# Computed minimum optical phonon frequency, mean nearest-neighbour distance and maximum zone-centre phonon frequency without LO shift for crystals of space group P4/mmm

The following table gives the minimum optical phonon frequency, mean nearest-neighbour distance and maximum zone-centre phonon frequency without LO shift for 11 crystals of space group P4/mmm. Every entry is the result of a PET-MAD-S 1.6 calculation performed with UPET 0.3.1.

| crystal | min. optical phonon at Γ (cm⁻¹) | mean nearest-neighbour distance (Å) | max. phonon at Γ, no LO shift (cm⁻¹) |
|---|---|---|---|
| CsTlIBr | -42 | 3.55 | 96 |
| CdPbI4 | -67 | 3.33 | 107 |
| CaPb3Se2S2 | 14 | 3.01 | 165 |
| NaSb | 120 | 3.28 | 184 |
| Zn2SnPCl3 | -64 | 2.63 | 232 |
| CaLiMg2 | 143 | 3.13 | 307 |
| BeHgS2 | -368 | 2.57 | 355 |
| ScInN2 | 169 | 2.29 | 518 |
| Ti2CN | 250 | 2.15 | 574 |
| MoS2O9 | -593 | 1.71 | 839 |
| W2SO9 | -707 | 1.78 | 1019 |

The largest mean nearest-neighbour distance in the table belongs to CsTlIBr and the smallest to MoS2O9. Looking down the table, I see that the crystals with a higher maximum zone-centre phonon frequency without LO shift mostly show a smaller mean nearest-neighbour distance. I note an exception in NaSb and CaPb3Se2S2. Although NaSb has a higher maximum zone-centre phonon frequency without LO shift (184 cm⁻¹) than CaPb3Se2S2 (165 cm⁻¹), its mean nearest-neighbour distance of 3.28 Å is larger than the 3.01 Å found for CaPb3Se2S2. Following common practice, I write imaginary phonon frequencies with a minus sign. Whenever the table contains such a value, the structure cannot be stable in this arrangement. Some of these crystals exist only on paper, and calculations of this kind cannot settle whether all of them can be made.